**Calculated formation energy and density of states near the Fermi level for crystals that contain arsenic**

Below you'll find 8 crystals that contain arsenic with their formation energy and density of states near the Fermi level. These are calculated values. The method was PBEsol, run in Quantum ESPRESSO. The mean atomic mass is simply taken from the composition.

| crystal | structure | formation energy (eV/atom) | mean atomic mass (u) | DOS within 0.2 eV of the Fermi level (states/eV per atom) |
|---|---|---|---|---|
| La2AsN | P4/nmm | -1.418 | 92 | 0.16 |
| Cs2AgAsBr6 | P4/mmm | -1.128 | 93 | 0.13 |
| Al3As2N | Imm2 | -0.590 | 41 | 0.04 |
| AlNi2As | Pmc2_1 | -0.409 | 55 | 0.35 |
| AlB4As2N3 | Cm | -0.365 | 26 | 0.21 |
| Mo2As2O | R-3m | -0.166 | 72 | 0.69 |
| Fe2As | P4/nmm | -0.095 | 62 | 0.98 |
| In2BAs3 | Imm2 | 0.030 | 78 | 0.03 |

Mean atomic mass and formation energy don't seem to be related here in any clear way. The formation energy ranges from -1.418 eV/atom for La2AsN to 0.030 eV/atom for In2BAs3. 3 crystals in the table contain nitrogen. Their mean formation energy is -0.791 eV/atom, against -0.354 eV/atom for the others.